**Calculated ionisation energy and electron affinity for films with (100) faces**

I ran PBEsol+D3(BJ) calculations in SIESTA for 7 films with (100) faces, and the table gives their ionisation energy and electron affinity. Before these calculations, I relaxed the crystal structures with PBEsol.

| crystal | crystal structure | film | ionisation energy (eV) | electron affinity (eV) |
|---|---|---|---|---|
| Ga2O3(100) | C2/m | 11.9 Å | 7.06 | 4.927 |
| Ag2GeS3(100) | Cmc2_1 | 17.5 Å | 5.61 | 4.615 |
| NaAgO2(100) | C2/m | 5.6 Å | 5.53 | 4.886 |
| AgAuTe(100) | Cmcm | 4.4 Å | 5.25 | 3.114 |
| Al3SbAs2(100) | Imm2 | 8.3 Å | 5.10 | 4.106 |
| GaIn2P3(100) | I-4m2 | 8.1 Å | 5.08 | 3.936 |
| AlGa2Sb3(100) | Imm2 | 8.7 Å | 4.56 | 3.909 |

The largest electron affinity in the table belongs to Ga2O3(100) (4.927 eV), the smallest to AgAuTe(100) (3.114 eV). Where the ionisation energy is higher, the electron affinity is mostly larger too. AgAuTe(100) does not follow this: its ionisation energy is higher than that of GaIn2P3(100) (5.25 eV against 5.08 eV), yet its electron affinity is smaller (3.114 eV against 3.936 eV).